Consider the following 10 crystals that contain gallium. Their mean nearest-neighbour distance and density of states near the Fermi level were calculated using VASP at the LDA level, and the results are given in the table. The mean atomic mass is simply worked out from the formula, and so stands apart from the calculated values.

| crystal | structure | mean nearest-neighbour distance (Å) | mean atomic mass (u) | DOS within 0.2 eV of the Fermi level (states/eV per atom) |
|---|---|---|---|---|
| AlGa3PN3 | P3m1 | 1.97 | 38.64 | 0.05 |
| Ga4AsN3 | P3m1 | 1.99 | 49.48 | 0.13 |
| GaSbN2 | P-4m2 | 2.03 | 54.87 | 0.39 |
| GaCu3N | Pm-3m | 2.10 | 54.87 | 0.36 |
| Ga3As2N | P3m1 | 2.18 | 62.17 | 0.09 |
| Ga4Sb3N | Amm2 | 2.28 | 82.27 | 0.28 |
| Ta3Ga2 | P4/mbm | 2.53 | 136.46 | 0.31 |
| GaRu | CsCl type | 2.57 | 85.40 | 0.87 |
| GaAlAs2 | R-3m | 2.62 | 61.64 | 0.49 |
| GaSb | I-4m2 | 2.80 | 95.74 | 0.38 |

Of all the crystals listed, GaSb has the largest mean nearest-neighbour distance (2.80 Å) and AlGa3PN3 the smallest (1.97 Å). As a general tendency, where the mean nearest-neighbour distance is larger, the mean atomic mass is higher too. Compare GaAlAs2 with Ga4Sb3N: GaAlAs2 has the larger mean nearest-neighbour distance, 2.62 Å as against 2.28 Å, and yet its mean atomic mass (61.64 u) is lower than that of Ga4Sb3N (82.27 u).